Results for crystals that contain chlorine: density, shear modulus and bulk modulus

In the table below are the density, shear modulus and bulk modulus of 8 crystals that contain chlorine. These values were not taken from elsewhere but calculated by us with optB88-vdW in CP2K.

| crystal | structure | density (g/cm³) | shear modulus (GPa) | bulk modulus (GPa) |
|---|---|---|---|---|
| Na2ClF | P4/mmm | 2.3 | 21.44 | 33.8 |
| Na4ClF3 | Pm-3m | 2.4 | 25.22 | 38.1 |
| KNbCl6 | F-43m | 2.5 | 6.15 | 15.3 |
| LiAgCl2 | R3m | 3.2 | 3.99 | 25.0 |
| La2I3Cl3 | Amm2 | 4.9 | 13.97 | 26.6 |
| CuBiTeCl2 | Cmcm | 5.9 | 12.36 | 31.0 |
| AuCl | P4_2/ncm | 7.7 | 6.84 | 20.4 |
| Pt2NCl | P-4m2 | 11.5 | 34.11 | 126.5 |

On the whole, crystals with a higher shear modulus also tend to have a higher bulk modulus, although the trend is not without exceptions. Against this trend, KNbCl6 combines a higher shear modulus than LiAgCl2 (6.15 GPa versus 3.99 GPa) with a bulk modulus that is lower (15.3 GPa versus 25.0 GPa). Of all the entries, Pt2NCl shows the highest shear modulus, namely 34.11 GPa, and LiAgCl2 the lowest, namely 3.99 GPa.